**Crystals of three elements, band gap and density**

The numbers in this table are calculated, not measured: band gap and density for 7 crystals of three elements, from r2SCAN+D3(BJ) runs in VASP.

```
crystal	structure	band gap (eV)	density (g/cm³)
InB2N3	R32	0.000	3.6
MgZnI4	P2/m	2.434	5.0
In5As4P	I-4m2	0.333	5.5
GaTlS2	P3m1	0.775	5.8
Sb4Te3Se3	P2/m	0.000	6.1
Hg2ICl	I4mm	2.035	7.3
MoTeSe	P-6m2	0.550	7.3
```

There is no obvious pattern linking density to band gap among these crystals.